For 10 crystals that contain selenium, we calculated the effective electron mass, effective hole mass and band gap with LDA, using GPAW 26.7.0. The results are given below. The geometries entering these calculations had been relaxed with r2SCAN. The mean atomic mass is not a calculated result but follows directly from the chemical formula. Compared with measurement, band gaps from LDA are usually too small.

```
crystal            electron mass (mₑ)  mean atomic mass (u)  hole mass (mₑ)  band gap (eV)
HgPb3Se2S2 (Cm)                  0.28                 130.5            0.46          0.360
Ge3Sb2Te3Se3 (Cm)                0.18                  98.3            0.27          0.399
ZnCd3Se4 (Pc)                    0.04                  89.8            0.13          0.409
Zn3HgSe2S2 (Pmm2)                0.07                  77.3            0.17          0.509
ZnPb3Se2S2 (Cm)                  0.33                 113.6            0.61          0.792
Tl3BiSe3 (R3m)                   0.37                 151.3            0.39          0.881
Pb4Se3S (P-6m2)                  0.24                 137.2            0.24          1.001
CaY4CdSe8 (F-43m)                0.26                  81.4            0.48          1.109
BeCd2SeS2 (Imm2)                 0.15                  62.8            0.30          1.323
LiInSe2 (I-42d)                  0.20                  69.9            0.41          1.453
```

The effective hole mass mostly increases together with the effective electron mass. The trend does not hold for Tl3BiSe3 and CaY4CdSe8. Although the effective electron mass of Tl3BiSe3 is larger (0.37 mₑ compared with 0.26 mₑ), its effective hole mass is smaller, at 0.39 mₑ against 0.48 mₑ.

Separating the 3 crystals that contain lead from the rest gives a mean effective hole mass of 0.44 mₑ for this group and 0.31 mₑ for the remainder. Of the crystals in the table, ZnPb3Se2S2 has the largest effective hole mass (0.61 mₑ) and ZnCd3Se4 the smallest effective hole mass (0.13 mₑ).